The following 10 crystals of space group P-4m2 that contain oxygen were calculated with MACE-MPA-0. The program was MACE. The table shows their Debye temperature, density and shear modulus.

| crystal | elastic Debye temperature (K) | density (g/cm³) | shear modulus (GPa) |
|---|---|---|---|
| Al2CO | 819 | 3.017 | 92.8 |
| Hf4Si2GeSnO16 | 471 | 7.093 | 73.4 |
| Hf4TiSi2SnO16 | 447 | 6.879 | 64.2 |
| La5Y3H8O8 | 445 | 5.271 | 56.3 |
| Mg2ZnCdO4 | 395 | 4.535 | 35.4 |
| Zn3CdO4 | 335 | 5.751 | 32.3 |
| MgZnCd2O4 | 315 | 5.420 | 28.3 |
| ZnCdO2 | 291 | 5.998 | 26.7 |
| Cu2SO | 226 | 5.213 | 13.4 |
| Cs2K3AgTeO2 | 173 | 3.421 | 9.9 |

Every crystal holds the same place in the order by Debye temperature as in the order by shear modulus. Of all entries, Al2CO has the highest shear modulus (92.8 GPa). At the other end stands Cs2K3AgTeO2, with 9.9 GPa.